**Crystals of three elements: calculated band gap and effective electron mass**

The table below lists the band gap and effective electron mass of 12 crystals of three elements, calculated with mBJ in VASP. All geometries come from an earlier relaxation with r2SCAN.

```
crystal                    band gap (eV)  electron mass (mₑ)
Zn2CdO3 (R3)                        1.97               0.303
Zn5Cd3O8 (Pm)                       1.60               0.311
In2TeS4 (I4/m)                      2.16               0.397
CdPbTe2 (P3m1)                      1.51               0.403
CaZn3O4 (Pmm2)                      3.13               0.405
MgGe2O5 (P-1)                       4.78               0.418
HfSn3O8 (C222)                      4.38               0.424
Ba3Sn2O7 (I4/mmm)                   3.14               0.427
AgNbO3 (cubic perovskite)           1.67               0.495
Sr3As2O8 (R-3m)                     6.21               0.496
SnSiO4 (Cc)                         5.39               0.715
SnC3O8 (C2)                         4.84               0.879
```

Of all entries, SnC3O8 has the largest effective electron mass at 0.879 mₑ, while Zn2CdO3 has the smallest at 0.303 mₑ. Band gap and effective electron mass tend to rise together here, with some exceptions.

Compare Zn2CdO3 with CdPbTe2. The band gap of Zn2CdO3 is larger (1.97 eV against 1.51 eV), yet its effective electron mass (0.303 mₑ) is smaller than that of CdPbTe2 (0.403 mₑ). Another departure from the trend involves CaZn3O4 and AgNbO3. Although the band gap of CaZn3O4 is larger (3.13 eV versus 1.67 eV), its effective electron mass of 0.405 mₑ is smaller than the value of 0.495 mₑ for AgNbO3. Splitting the table, the 4 crystals that contain tin average 0.611 mₑ in effective electron mass, while the remaining ones average 0.404 mₑ.